We calculated the change in volume per atom, distance to the site's neighbours and maximum gap near the Fermi level of 14 sulfur-doped crystals with PBE, using the unnamed code, and collect the results here.

| crystal | crystal structure | defect | change in volume (%) | mean distance to neighbours (Å) | max. gap near the Fermi level (eV) |
|---|---|---|---|---|---|
| YSc4InN6 | C2 | S-doped, cell of 36 atoms | 2.9 | 2.5078 | 0.82 |
| Si5GeN8 | Pm | S-doped, cell of 28 atoms | 5.0 | 2.1766 | 2.15 |
| Al2Ga3InN6 | Cm | S-doped, cell of 36 atoms | 4.3 | 2.2840 | 1.44 |
| Sc3GaN4 | R-3m | S-doped, cell of 32 atoms | 3.4 | 2.4009 | 0.51 |
| NaLiBrCl | R3m | S-doped, −1.5% biaxial strain in the (0001) plane, cell of 28 atoms | 0.2 | 2.7336 | 3.87 |
| YSc2InN4 | I-4m2 | S-doped, cell of 32 atoms | 3.5 | 2.5163 | 0.66 |
| NaSnP | Cmc2_1 | S-doped, +1% biaxial strain in the (10-10) plane, cell of 24 atoms | 0.1 | 2.8370 | 0.34 |
| Mg2SiSnN4 | I-4 | S-doped, cell of 40 atoms | 3.9 | 2.2192 | 1.80 |
| YSc3InN5 | R3m | S-doped, cell of 40 atoms | 2.3 | 2.4599 | 0.50 |
| TiO2 | P4_2/mnm | S-doped, cell of 24 atoms | 10.0 | 2.3556 | 1.56 |
| Ga4In3As2P5 | Cm | S-doped, cell of 28 atoms | 0.5 | 2.5479 | 0.32 |
| MgZn5O6 | P3m1 | S-doped, cell of 36 atoms | 2.9 | 2.2724 | 0.91 |
| Si2GeN4 | Imma | S-doped, cell of 28 atoms | 5.3 | 2.2347 | 1.04 |
| BaSrCa2N2Cl2 | R3m | S-doped, cell of 32 atoms | -0.3 | 2.9453 | 1.85 |

As a rule, the change in volume per atom is smaller where the distance to the site's neighbours is larger, with some exceptions. Compare S-doped TiO2 and S-doped Mg2SiSnN4. The distance to the site's neighbours is larger for S-doped TiO2 (2.3556 Å against 2.2192 Å), but the change in volume per atom of S-doped TiO2 is larger (10.0 % against 3.9 %), contrary to the trend. The mean distance to the site's neighbours is 2.2102 Å for the 3 crystals that contain silicon and 2.5328 Å for all others.